For 6 films with (010) faces, revPBE calculations in VASP 6.6.1 yield the work function and density of states near the Fermi level shown in the table. Before these runs, PBEsol relaxes each crystal structure.

```
crystal        crystal structure    film  work function (eV)  DOS within 0.2 eV of the Fermi level (states/eV per atom)
Nb2AsP(010)                 Imm2   5.1 Å                4.26                                                      0.930
YNi(010)                    Pnma   6.1 Å                3.37                                                      0.673
Pt2Se3S(010)                  Cm   7.4 Å                5.13                                                      0.605
WP2(010)                  Cmc2_1  11.1 Å                4.78                                                      0.362
HfTiW2O8(010)               Cmmm  10.3 Å                4.50                                                      0.534
Ti2SiGe(010)               P-6m2   7.0 Å                3.27                                                      1.062
```

Ti2SiGe(010) has the highest density of states near the Fermi level in the table, at 1.062 states/eV per atom, and WP2(010) the lowest, at 0.362 states/eV per atom. Crystals with a higher density of states near the Fermi level mostly have a smaller work function. Compare Nb2AsP(010) and YNi(010). The density of states near the Fermi level of Nb2AsP(010) is higher, 0.930 states/eV per atom against 0.673 states/eV per atom, yet its work function of 4.26 eV is larger than the 3.37 eV of YNi(010).